### Point defects in crystals that contain selenium: distance to the site's neighbours, maximum gap near the Fermi level and change in volume per atom

This table holds 16 point defects in crystals that contain selenium. The distance to the site's neighbours, maximum gap near the Fermi level and change in volume per atom shown for each were calculated with GFN1-xTB in tblite 0.8.0.

```
crystal    crystal structure                                                                 defect  mean distance to neighbours (Å)  max. gap near the Fermi level (eV)  change in volume (%)
W3MoSe4S4               P3m1                                             As-doped, cell of 36 atoms                             2.55                                0.27                -1.577
Mo2SeS3                  R3m                                             Ga-doped, cell of 24 atoms                             2.49                                0.55                 1.236
W4SeS7                    Pm                                                                14.3% P                             2.47                                0.57                -2.535
WMo3TeSe7                 Cm                                             As-doped, cell of 24 atoms                             2.60                                0.40                -3.330
W2Se3S                    Cm                                                                 25% Nb                             2.50                                0.76                -2.774
W4Se7S                  P3m1                                             As-doped, cell of 36 atoms                             2.53                                0.47                -1.788
W3Se2S4                 P3m1                                             Cl-doped, cell of 36 atoms                             2.60                                1.20                 0.688
W2Mo2SeS7                 Cm                                             Cl-doped, cell of 24 atoms                             2.73                                0.33                 1.310
WMo3Se4S4                R3m                                             Sb-doped, cell of 24 atoms                             2.84                                0.90                -2.362
WMoSe3S                   Cm                                             Sb-doped, cell of 24 atoms                             2.79                                0.72                -1.771
MoSeS                  P-3m1                        12.5% N, −3% biaxial strain in the (0001) plane                             1.96                                0.43                -0.324
Mo4Se5S3                  Pm                                                                 20% As                             2.62                                0.31                -6.395
MoSe2                    R3m  As-doped, −0.75% biaxial strain in the (0001) plane, cell of 36 atoms                             2.67                                0.83                -1.349
ZrSe2                 Pca2_1                                              S-doped, cell of 24 atoms                             2.72                                0.41                -0.786
WMo2Se3S3                 Cm                                             Sb-doped, cell of 27 atoms                             2.85                                0.88                -1.605
WMoSeS3                 P3m1                                                                8.33% P                             2.47                                0.44                -2.047
```

The largest change in volume per atom in the table belongs to Cl-doped W2Mo2SeS7 (1.310 %), the smallest to Mo4Se5S3 with 20% As (-6.395 %). In this table, change in volume per atom and distance to the site's neighbours are not related in any clear way.